Below are the minimum direct gap, density and lattice parameter a of 10 crystals of space group P4/nmm that contain bismuth. They were calculated with r2SCAN. The program was VASP. Mean atomic mass comes directly from the formula. The calculations do not produce it.

| crystal | minimum direct gap (eV) | density (g/cm³) | a (Å) | mean atomic mass (u) |
|---|---|---|---|---|
| BiOF | 3.723 | 9.305 | 3.7456 | 81.3 |
| CaMgBiF | 1.243 | 5.430 | 4.3877 | 73.1 |
| NaMnBi | 0.891 | 6.063 | 4.5371 | 95.6 |
| BaCdBiF | 0.443 | 7.351 | 4.6868 | 119.4 |
| NaMgBi | 0.781 | 4.955 | 4.7011 | 85.4 |
| KMnBi | 0.929 | 5.340 | 4.7608 | 101.0 |
| RbMnBi | 0.826 | 5.714 | 4.8391 | 116.5 |
| CsMnBi | 0.916 | 6.009 | 4.8908 | 132.3 |
| CsMgBi | 1.056 | 5.248 | 5.0320 | 122.1 |
| KCaBi | 1.552 | 3.897 | 5.3975 | 96.1 |

Where the lattice parameter a is larger, the mean atomic mass is usually higher too. Compare KCaBi with BaCdBiF. The lattice parameter a is larger for KCaBi (5.3975 Å against 4.6868 Å). The mean atomic mass is lower for KCaBi (96.1 u against 119.4 u). This runs against the tendency. Going down the group in NaMnBi 4.5371 Å, KMnBi 4.7608 Å, RbMnBi 4.8391 Å, CsMnBi 4.8908 Å, the lattice parameter a increases step by step.